# Density of states near the Fermi level, formation energy and mean nearest-neighbour distance of crystals of space group R32

Below are the density of states near the Fermi level, formation energy and mean nearest-neighbour distance for 19 crystals of space group R32. All values were calculated with PBEsol using VASP 6.6.1.

| crystal | DOS within 0.2 eV of the Fermi level (states/eV per atom) | formation energy (eV/atom) | mean nearest-neighbour distance (Å) |
|---|---|---|---|
| TaV2N3 | 0.113 | −1.362 | 2.0884 |
| GaInTe3 | 0.157 | −0.147 | 2.8310 |
| Zn5Sb | 0.261 | 0.122 | 2.6070 |
| Ag5Sn | 0.267 | −0.037 | 2.9030 |
| GaAu5 | 0.329 | −0.069 | 2.8592 |
| Hf3Ti3N4 | 0.405 | −1.600 | 2.1340 |
| Ni3Se2 | 0.407 | −0.313 | 2.3392 |
| Mg3S2 | 0.435 | −0.684 | 2.5436 |
| HfFe2PbO6 | 0.452 | −1.743 | 1.9963 |
| SrSc2NbO6 | 0.490 | −2.983 | 2.0033 |
| VAlO3 | 0.497 | −2.693 | 1.9149 |
| Nb3Cr3Si2 | 0.520 | −0.343 | 2.4504 |
| Ta3P2C | 0.667 | −0.573 | 2.4127 |
| GaCu3O3 | 0.781 | −0.501 | 1.8667 |
| InPd5 | 0.863 | −0.298 | 2.7584 |
| Zr3Hf2Al | 0.896 | −0.129 | 3.0261 |
| Zr3Ti2Al | 1.101 | −0.067 | 2.9810 |
| Sr5Mg | 1.226 | 0.050 | 3.9965 |
| Ta3Nb3Sn2 | 1.281 | −0.152 | 2.7057 |

In most cases, a crystal with a higher formation energy also has a larger mean nearest-neighbour distance. Compare Zn5Sb with Zr3Hf2Al. The formation energy of Zn5Sb is higher (0.122 eV/atom against −0.129 eV/atom), while its mean nearest-neighbour distance is smaller (2.6070 Å against 3.0261 Å).